# Comparing formation energy, mean nearest-neighbour distance, density and band gap across crystals of space group R-3c

For 8 crystals of space group R-3c, we worked out the formation energy, mean nearest-neighbour distance, density and band gap. The method was LDA, and the program was VASP 6.6.1. The table shows the values.

| crystal | formation energy (eV/atom) | mean nearest-neighbour distance (Å) | density (g/cm³) | band gap (eV) |
|---|---|---|---|---|
| Cu5W | 0.337 | 2.52 | 11.7 | 0.000 |
| Cu5Mo | 0.295 | 2.52 | 9.7 | 0.000 |
| LiBiO3 | -1.536 | 1.92 | 7.5 | 0.788 |
| In2O3 | -1.928 | 2.11 | 7.4 | 1.274 |
| Ga2O3 | -2.248 | 1.92 | 6.6 | 2.995 |
| LaCoO3 | -2.672 | 1.99 | 7.8 | 0.000 |
| Al2O3 | -3.492 | 1.85 | 4.0 | 6.373 |
| La2O3 | -3.731 | 2.37 | 6.5 | 3.641 |

In the table, the density ranges from 4.0 g/cm³ for Al2O3 to 11.7 g/cm³ for Cu5W. So Cu5W has the highest density and Al2O3 the lowest density. There is a trend in the table. Crystals with a higher density tend to have a smaller band gap. We can follow one element down its group: Al2O3 4.0 g/cm³, Ga2O3 6.6 g/cm³, In2O3 7.4 g/cm³. The density grows from each crystal to the next.